## Tin-doped crystals compared by maximum gap near the Fermi level and distance to the site's neighbours

This table covers 19 tin-doped crystals. It shows maximum gap near the Fermi level and distance to the site's neighbours. Each value is an r2SCAN result from VASP 6.6.1.

| crystal | crystal structure | defect | max. gap near the Fermi level (eV) | mean distance to neighbours (Å) |
|---|---|---|---|---|
| GeC7 | P-43m | Sn-doped, cell of 64 atoms | 2.5 | 1.93 |
| NbInO4 | P2/c | Sn-doped, cell of 24 atoms | 3.7 | 2.07 |
| Al3InN4 | P-43m | Sn-doped, cell of 32 atoms | 2.8 | 2.07 |
| ZnIn4CdO8 | F-43m | Sn-doped, cell of 28 atoms | 1.5 | 2.11 |
| Al5InN6 | P31m | Sn-doped, cell of 36 atoms | 3.1 | 2.13 |
| ScGaN2 | P3m1 | Sn-doped, cell of 36 atoms | 2.1 | 2.15 |
| ScAl2N3 | Immm | Sn-doped, cell of 30 atoms | 2.0 | 2.17 |
| YScAl2N4 | P2/m | Sn-doped, cell of 32 atoms | 1.4 | 2.24 |
| Sc5InN6 | P2/m | Sn-doped, cell of 24 atoms | 1.3 | 2.24 |
| B3SbAs2 | P3m1 | Sn-doped, cell of 24 atoms | 0.8 | 2.24 |
| Sc4InN5 | I4/m | Sn-doped, cell of 40 atoms | 1.3 | 2.24 |
| AlS | – | Sn-doped, sheet, cell of 36 atoms | 2.2 | 2.56 |
| Al3InAs4 | P-43m | Sn-doped, cell of 32 atoms | 1.2 | 2.65 |
| Al3Sb2P | Imm2 | Sn-doped, cell of 30 atoms | 1.1 | 2.65 |
| Al5InAs6 | Cm | Sn-doped, cell of 24 atoms | 1.0 | 2.66 |
| AlInS3 | R3c | Sn-doped, cell of 30 atoms | 1.3 | 2.68 |
| CdSiP2 | I-42d | Sn-doped, cell of 32 atoms | 0.5 | 2.69 |
| InAlSb2 | R3m | Sn-doped, cell of 28 atoms | 0.8 | 2.70 |
| AlIn3As2P2 | Cmm2 | Sn-doped, cell of 32 atoms | 0.7 | 2.70 |

Look at distance to the site's neighbours and maximum gap near the Fermi level side by side. A larger distance to the site's neighbours usually comes with a smaller maximum gap near the Fermi level. Take Sn-doped AlInS3 and Sn-doped B3SbAs2. Sn-doped AlInS3 has the larger distance to the site's neighbours, 2.68 Å against 2.24 Å. But its maximum gap near the Fermi level is larger, 1.3 eV against 0.8 eV. This is not the only exception. Sn-doped AlS has a larger distance to the site's neighbours than Sn-doped ZnIn4CdO8, at 2.56 Å against 2.11 Å. But the maximum gap near the Fermi level of Sn-doped AlS is larger than that of Sn-doped ZnIn4CdO8: 2.2 eV compared with 1.5 eV. Sn-doped ZnIn4CdO8 and Sn-doped Al5InN6 have nearly the same distance to the site's neighbours, 2.11 Å and 2.13 Å. Their maximum gap near the Fermi level differs clearly: 1.5 eV against 3.1 eV. The largest maximum gap near the Fermi level belongs to Sn-doped NbInO4 (3.7 eV). The smallest maximum gap near the Fermi level belongs to Sn-doped CdSiP2 (0.5 eV).